Point defects in crystals that contain germanium: distance to the site's neighbours, density of states near the Fermi level and change in volume per atom

The table covers 10 point defects in crystals that contain germanium. Each row gives distance to the site's neighbours, density of states near the Fermi level and change in volume per atom as calculated with PBEsol, using GPAW 26.7.0.

```
crystal     crystal structure                                         defect  mean distance to neighbours (Å)  DOS within 0.4 eV of the Fermi level (states/eV per atom)  change in volume (%)
TaGe2                  P6_222                                       5.56% Zn                            2.760                                                      0.301                 -0.30
Si3Ge5Pb2               I-4m2                                          20% P                            2.511                                                      0.277                 -1.42
Si4Ge5Sn                  R3m                      B-doped, cell of 30 atoms                            2.146                                                      0.090                 -2.91
Ge7C                     P3m1                                       3.57% Ga                            2.394                                                      0.149                 -0.13
Pt2SiGe                Pmc2_1  25% Sb, +1% biaxial strain in the (001) plane                            2.811                                                      0.291                  3.39
SiGe3Sn2                 P3m1                     Al-doped, cell of 24 atoms                            2.463                                                      0.152                 -1.72
WSiGe                    I4mm                                        11.1% V                            2.633                                                      0.231                 -0.51
PdPt3Si3Ge                 Pm                                       8.33% Al                            2.654                                                      0.253                  0.19
Hf3Ge2                 P4/mbm                     Al-doped, cell of 30 atoms                            2.782                                                      0.651                  0.36
Si2Ge5C                  P3m1                                         20% In                            2.188                                                      0.177                  4.06
```

The distance to the site's neighbours is largest for Pt2SiGe with 25% Sb, at 2.811 Å, and smallest for B-doped Si4Ge5Sn, at 2.146 Å. Crystals with a larger distance to the site's neighbours mostly have a higher density of states near the Fermi level as well, though not without exception. Compare Ge7C with 3.57% Ga with Si2Ge5C with 20% In. The distance to the site's neighbours is 2.394 Å for Ge7C with 3.57% Ga and 2.188 Å for Si2Ge5C with 20% In. The density of states near the Fermi level is 0.149 states/eV per atom and 0.177 states/eV per atom. So Ge7C with 3.57% Ga has the larger distance to the site's neighbours and yet the lower density of states near the Fermi level.